Overview of crystals that contain phosphorus with calculated maximum zone-centre phonon frequency without LO shift and elastic constant C13

This table gives calculated values, not measured ones: the maximum zone-centre phonon frequency without LO shift and elastic constant C13 of 9 crystals that contain phosphorus, obtained with PET-OMat-S in UPET 0.3.1.

| crystal | structure | max. phonon at Γ, no LO shift (cm⁻¹) | C13 (GPa) |
|---|---|---|---|
| LiZnPO4 | I-4 | 972.9 | 56 |
| AlGa6P4N3 | R3m | 677.7 | 48 |
| Al3GaB2P6 | P31m | 658.5 | 43 |
| MnPbPF | P4/nmm | 586.9 | -471 |
| Al4AsP3 | P3m1 | 446.7 | 36 |
| Co2GeP | P-6m2 | 325.7 | 130 |
| Ga2InAs2P | I-4m2 | 320.9 | 44 |
| Mn3Pd3AsP2 | P-6 | 318.7 | 59 |
| MgCuPI | P4/mmm | 275.2 | 29 |

The elastic constant C13 does not follow the maximum zone-centre phonon frequency without LO shift in any clear way here. Of all entries, LiZnPO4 reaches the highest maximum zone-centre phonon frequency without LO shift (972.9 cm⁻¹), while MgCuPI shows the lowest (275.2 cm⁻¹).

Whether each of these crystals can actually be made lies outside what such calculations show, and some exist only on paper.